## Crystals that contain oxygen, calculated band gap and mean nearest-neighbour distance

The table below lists the band gap and mean nearest-neighbour distance of 12 crystals that contain oxygen, all calculated with BLYP in SIESTA 5.4.2.

<table>
<tr><th>crystal</th><th>structure</th><th>band gap (eV)</th><th>mean nearest-neighbour distance (Å)</th></tr>
<tr><td>Nb2O5</td><td>Pbam</td><td>2.29</td><td>1.8773</td></tr>
<tr><td>ZrHfTi2O8</td><td>P2</td><td>2.69</td><td>1.9790</td></tr>
<tr><td>ZrTiO4</td><td>P2/c</td><td>2.66</td><td>1.9801</td></tr>
<tr><td>CaCoO2</td><td>P4/mmm</td><td>0.00</td><td>2.0852</td></tr>
<tr><td>HfO2</td><td>I4_1/amd</td><td>4.26</td><td>2.0884</td></tr>
<tr><td>AgNbO3</td><td>cubic perovskite</td><td>1.30</td><td>2.1827</td></tr>
<tr><td>Sr2ZrO4</td><td>I4/mmm</td><td>3.12</td><td>2.2085</td></tr>
<tr><td>Sr2ZrNbO6</td><td>P4/mmm</td><td>0.00</td><td>2.2357</td></tr>
<tr><td>Ba2ScNbO6</td><td>Fm-3m</td><td>2.56</td><td>2.2361</td></tr>
<tr><td>BaCaSn2O6</td><td>P4/mmm</td><td>0.00</td><td>2.2596</td></tr>
<tr><td>SrHfO3</td><td>cubic perovskite</td><td>3.66</td><td>2.2643</td></tr>
<tr><td>Ba3MgO</td><td>Pm-3m</td><td>0.00</td><td>3.0738</td></tr>
</table>

Taking only the 3 crystals that contain hafnium gives a mean band gap of 3.54 eV. The rest of the table gives 1.33 eV. No obvious pattern links the band gap of these crystals to their mean nearest-neighbour distance.